Results for films that contain antimony: ionisation energy, minimum direct gap and electron affinity

This table gives calculated values of the ionisation energy, minimum direct gap and electron affinity for 8 films that contain antimony. The calculations used SCAN and were carried out in VASP. The calculations rest on crystal structures obtained beforehand by relaxation with r2SCAN.

```json
[
  {"crystal": "Na3Sb(0001)", "crystal structure": "P6_3/mmc", "film": "4.8 Å", "ionisation energy (eV)": 2.8, "minimum direct gap (eV)": 0.929, "electron affinity (eV)": 1.9},
  {"crystal": "In3SbAsP(010)", "crystal structure": "Cm", "film": "4.4 Å", "ionisation energy (eV)": 5.2, "minimum direct gap (eV)": 1.757, "electron affinity (eV)": 3.6},
  {"crystal": "AlIn2SbAs2(100)", "crystal structure": "Imm2", "film": "4.4 Å", "ionisation energy (eV)": 5.3, "minimum direct gap (eV)": 1.552, "electron affinity (eV)": 3.7},
  {"crystal": "In3SbAs2(100)", "crystal structure": "I-4m2", "film": "4.4 Å", "ionisation energy (eV)": 4.9, "minimum direct gap (eV)": 1.195, "electron affinity (eV)": 3.8},
  {"crystal": "Al3Ga2Sb5(100)", "crystal structure": "Imm2", "film": "4.4 Å", "ionisation energy (eV)": 5.2, "minimum direct gap (eV)": 1.516, "electron affinity (eV)": 3.8},
  {"crystal": "InAlSb2(11-20)", "crystal structure": "P3m1", "film": "8.9 Å", "ionisation energy (eV)": 5.1, "minimum direct gap (eV)": 1.474, "electron affinity (eV)": 3.9},
  {"crystal": "AlSb(110)", "crystal structure": "zinc blende", "film": "8.8 Å", "ionisation energy (eV)": 5.1, "minimum direct gap (eV)": 1.497, "electron affinity (eV)": 4.1},
  {"crystal": "B3Sb2As(100)", "crystal structure": "Imm2", "film": "3.6 Å", "ionisation energy (eV)": 5.2, "minimum direct gap (eV)": 1.538, "electron affinity (eV)": 4.1}
]
```

Crystals with a larger minimum direct gap generally have a higher ionisation energy as well, although the relation is not strict. One deviation concerns In3SbAsP(010) and AlIn2SbAs2(100). The minimum direct gap is larger for In3SbAsP(010), at 1.757 eV against 1.552 eV, but the ionisation energy of In3SbAsP(010), 5.2 eV, is lower than that of AlIn2SbAs2(100), 5.3 eV. Of all the entries, AlIn2SbAs2(100) shows the highest ionisation energy (5.3 eV), while Na3Sb(0001) shows the lowest ionisation energy (2.8 eV).